Results for crystals that contain silver: net spin moments per atom

The following table gives the net spin moments per atom of 10 crystals that contain silver, as calculated in VASP 6.6.1 with r2SCAN. The crystal structures had been relaxed with PBEsol before these calculations were run. The mean atomic mass is taken from the formula of each crystal and was not calculated.

| crystal | structure | net moment per atom (μB) | mean atomic mass (u) |
|---|---|---|---|
| CeAgSb2 | P4/nmm | 0.2 | 122.9 |
| KEuAg2As2 | P-3m1 | 1.1 | 92.8 |
| Co3Ag3Sn2 | Pmm2 | 0.6 | 92.2 |
| Co3Ag2 | R-3m | 1.1 | 78.5 |
| CoCuAg | P3m1 | 0.0 | 76.8 |
| Co3Ag | Pmmm | 1.4 | 71.2 |
| CoCu4Ag | R-3m | 0.3 | 70.2 |
| Al5Ni2AgRu | Pmm2 | 0.2 | 51.2 |
| SrFeAgO3 | P2/m | 0.5 | 49.9 |
| LiMnAgS2 | I-4m2 | 1.0 | 46.8 |

No consistent pattern links the mean atomic mass to the net spin moment per atom here. Co3Ag and CoCu4Ag have nearly the same mean atomic mass (71.2 u and 70.2 u), yet their values of net spin moment per atom differ clearly: 1.4 μB and 0.3 μB. The largest net spin moment per atom in the table belongs to Co3Ag (1.4 μB), and the smallest belongs to CoCuAg (0.0 μB).